Each row gives the calculated lattice parameter a, linear thermal expansion coefficient at 300 K and band gap of one of 8 crystals of space group P4/nmm (PBEsol, Quantum ESPRESSO 7.5).

```
crystal  a (Å)  linear thermal expansion at 300 K (×10⁻⁶/K)  band gap (eV)
HfSiSe    3.58                                            9          0.000
ZrSiSe    3.59                                            9          0.000
TiSiSe    3.47                                           10          0.000
KMgP      4.41                                           19          1.747
KMgSb     4.77                                           21          1.310
NaZnAs    4.12                                           22          0.408
NaMgSb    4.60                                           24          1.027
NaLiS     3.99                                           28          3.090
```

Broadly, linear thermal expansion coefficient at 300 K and band gap rise together, so a larger linear thermal expansion coefficient at 300 K usually means a larger band gap. NaZnAs goes against this: its linear thermal expansion coefficient at 300 K is larger than that of KMgP (22 ×10⁻⁶/K against 19 ×10⁻⁶/K), yet its band gap is smaller (0.408 eV against 1.747 eV). The 3 crystals that contain selenium have a mean linear thermal expansion coefficient at 300 K of 9 ×10⁻⁶/K, the others one of 23 ×10⁻⁶/K.